Point defects in crystals that contain germanium compared by distance to the site's neighbours and maximum gap near the Fermi level

I calculated the distance to the site's neighbours and maximum gap near the Fermi level for 14 point defects in crystals that contain germanium with HSE06, using the unnamed code, and put the results in the table below.

| crystal | crystal structure | defect | mean distance to neighbours (Å) | max. gap near the Fermi level (eV) |
|---|---|---|---|---|
| MgGeO3 | R-3 | S-doped, cell of 40 atoms | 2.2528 | 4.74 |
| La2MgGeO6 | R-3 | Sb-doped, cell of 70 atoms | 2.0712 | 4.19 |
| K2Ge2Pb2O7 | P-3 | Ba-doped, cell of 39 atoms | 2.7628 | 4.01 |
| GeN2 | Pa-3 | 12.5% F | 2.0722 | 3.28 |
| GeO2 | P3_121 | 16.7% Se | 2.3089 | 3.16 |
| MgGeN2 | Pna2_1 | In-doped, cell of 32 atoms | 2.1056 | 2.91 |
| GeS2 | I-42d | 12.5% Te | 2.5577 | 2.76 |
| GeSe2 | I-42d | In-doped, cell of 48 atoms | 2.5854 | 2.52 |
| CuIrGeS4 | Imma | Si-doped, cell of 28 atoms | 2.3245 | 1.60 |
| Na2Ge3P3 | C2/m | Ba-doped, cell of 32 atoms | 3.4747 | 1.52 |
| SiGe9 | I-4 | Sn-doped, cell of 40 atoms | 2.5935 | 0.79 |
| GeTe | R3m | Ru-doped, cell of 32 atoms | 2.7573 | 0.58 |
| CdAg2GeTe4 | I-42m | Sn-doped, cell of 32 atoms | 2.7672 | 0.57 |
| CdGeAs2 | I-42d | In-doped, cell of 40 atoms | 2.6682 | 0.27 |

Going up in maximum gap near the Fermi level, the distance to the site's neighbours mostly goes down: a larger maximum gap near the Fermi level tends to come with a smaller distance to the site's neighbours. A case that breaks the pattern is Ba-doped K2Ge2Pb2O7. Its maximum gap near the Fermi level is larger than that of Si-doped CuIrGeS4 (4.01 eV vs. 1.60 eV), and still its distance to the site's neighbours is larger, 2.7628 Å against 2.3245 Å for Si-doped CuIrGeS4. Ba-doped Na2Ge3P3 and In-doped CdGeAs2 are another exception: Ba-doped Na2Ge3P3 has the larger maximum gap near the Fermi level (1.52 eV against 0.27 eV), but its distance to the site's neighbours is larger (3.4747 Å against 2.6682 Å). At the top end for maximum gap near the Fermi level is S-doped MgGeO3 with 4.74 eV. At the bottom is In-doped CdGeAs2 with 0.27 eV.